### Table of minimum direct gaps for crystals of space group I4mm that contain oxygen

This entry collects minimum direct gaps for 6 crystals of space group I4mm that contain oxygen. The values come from PBEsol calculations carried out in SIESTA 5.4.2. All structures used here had previously been relaxed with PBE. The mean atomic mass given for each crystal follows from its formula alone.

| crystal | mean atomic mass (u) | minimum direct gap (eV) |
|---|---|---|
| CaYGaO4 | 37.5 | 4.1 |
| CaYAlO4 | 31.4 | 4.1 |
| Ba4ZrHf2TiO12 | 61.9 | 2.6 |
| SrTi2PbO6 | 48.7 | 2.1 |
| CaYScO4 | 34.0 | 3.5 |
| TaSbO5 | 54.7 | 1.8 |

Among the 3 crystals that contain calcium, the minimum direct gap averages 3.9 eV. Among the remaining crystals it averages 2.2 eV. There is a broad tendency for the minimum direct gap to fall as the mean atomic mass rises, with some exceptions. CaYGaO4 does not follow this pattern: its mean atomic mass is higher than that of CaYScO4 (37.5 u against 34.0 u), yet its minimum direct gap is larger (4.1 eV against 3.5 eV).